The table below lists the effective electron mass and effective hole mass of 9 crystals of three elements, calculated with WC in SIESTA. Structural relaxation was carried out beforehand with a different method, PBE. It should be added that the mean atomic mass follows from the formula alone and is not an outcome of the calculations.

| crystal | mean atomic mass (u) | electron mass (mₑ) | hole mass (mₑ) |
|---|---|---|---|
| Zn5Te3Se2 (R3m) | 86.8 | 0.1 | 0.20 |
| AlGa2N3 (P3m1) | 34.7 | 0.2 | 0.44 |
| GaAlN2 (Pmn2_1) | 31.2 | 0.2 | 0.58 |
| Si4GeC5 (R3m) | 24.5 | 0.4 | 0.59 |
| Sc4InN5 (C2/m) | 36.5 | 0.4 | 0.49 |
| Cd4PbSe5 (Imm2) | 105.2 | 0.7 | 1.80 |
| TiSi4C5 (R3m) | 22.0 | 1.0 | 0.79 |
| TaBiO4 (I4_1/a) | 75.7 | 1.1 | 1.42 |
| CaMn2O4 (Fddd) | 30.6 | 1.3 | 1.88 |

Of all entries, CaMn2O4 has the largest effective electron mass and Zn5Te3Se2 the smallest effective electron mass, at 1.3 mₑ and 0.1 mₑ respectively. A positive relation between effective electron mass and effective hole mass is apparent. Crystals whose effective electron mass is larger generally have a larger effective hole mass, though not in every case. Sc4InN5 and GaAlN2 go against this tendency. Sc4InN5 has the larger effective electron mass of the two (0.4 mₑ against 0.2 mₑ). Yet its effective hole mass is smaller: 0.49 mₑ against 0.58 mₑ. Taking separately the 3 crystals that contain nitrogen, one finds a mean effective electron mass of 0.3 mₑ for them and of 0.8 mₑ for the rest.